The table lists the minimum direct gaps of 7 crystals of space group R-3m, calculated with vdW-DF in SIESTA. The atomic positions and cell shapes come from an earlier relaxation with r2SCAN. The mean atomic mass is fixed by the formula and does not depend on the calculations.

```
crystal	minimum direct gap (eV)	mean atomic mass (u)
Al4GaN5	4.26	24.77
ZrHfO4	3.70	55.62
HfSnO4	2.89	60.20
HfTiO4	1.88	48.39
HfSiO4	1.83	45.10
Sc4GaN5	1.43	31.96
GaIn4N5	0.41	59.90
```

Sorting by mean atomic mass does not bring the values of minimum direct gap into any recognizable order.